This table presents the mean nearest-neighbour distance, maximum zone-centre phonon frequency without LO shift and density of 15 crystals that contain yttrium. The values were computed with SevenNet-l3i5 using SevenNet. The mean atomic mass given in the table is derived from the composition rather than from the calculations.

| crystal | mean atomic mass (u) | mean nearest-neighbour distance (Å) | max. phonon at Γ, no LO shift (cm⁻¹) | density (g/cm³) |
|---|---|---|---|---|
| Li4YVO6 (C2) | 22 | 2.0008 | 689.55 | 3.7 |
| La2YAl3O9 (P-3m1) | 39 | 2.0411 | 762.35 | 6.1 |
| Li4YSbO6 (C2) | 28 | 2.0655 | 671.04 | 4.3 |
| Y2TiCoO6 (Fm-3m) | 38 | 2.0661 | 740.93 | 5.7 |
| LaYGa2O6 (I-42m) | 46 | 2.0675 | 692.76 | 6.6 |
| YAl2GaN4 (P2/m) | 34 | 2.0912 | 753.66 | 5.4 |
| LuY5Ta2O14 (C2/m) | 55 | 2.1032 | 902.20 | 6.8 |
| LaYSc2O6 (P4/mmm) | 41 | 2.1841 | 758.99 | 5.2 |
| LaYSc2O6 (P3m1) | 41 | 2.1894 | 618.71 | 5.1 |
| LaY2ScO6 (P3m1) | 46 | 2.2685 | 573.17 | 5.5 |
| YSc2N3 (Immm) | 37 | 2.2764 | 555.15 | 4.8 |
| Y6Al2O (Fm-3m) | 67 | 2.5799 | 302.73 | 4.6 |
| YGa3Pt (I-4m2) | 99 | 2.6370 | 263.28 | 8.8 |
| YIn3 (Cu3Au type) | 108 | 3.2909 | 99.06 | 7.1 |
| CaY6Ag (P-6m2) | 85 | 3.5152 | 140.39 | 4.5 |

Among the crystals in the table, LuY5Ta2O14 has the highest maximum zone-centre phonon frequency without LO shift, at 902.20 cm⁻¹, while YIn3 has the lowest, at 99.06 cm⁻¹. A higher maximum zone-centre phonon frequency without LO shift is usually accompanied by a smaller mean nearest-neighbour distance in this table. An exception is LuY5Ta2O14 compared with Li4YVO6. Its maximum zone-centre phonon frequency without LO shift is higher: 902.20 cm⁻¹ versus 689.55 cm⁻¹. Its mean nearest-neighbour distance is larger: 2.1032 Å versus 2.0008 Å. The 10 crystals that contain oxygen have a mean maximum zone-centre phonon frequency without LO shift of 671.24 cm⁻¹, compared with 362.31 cm⁻¹ for the others.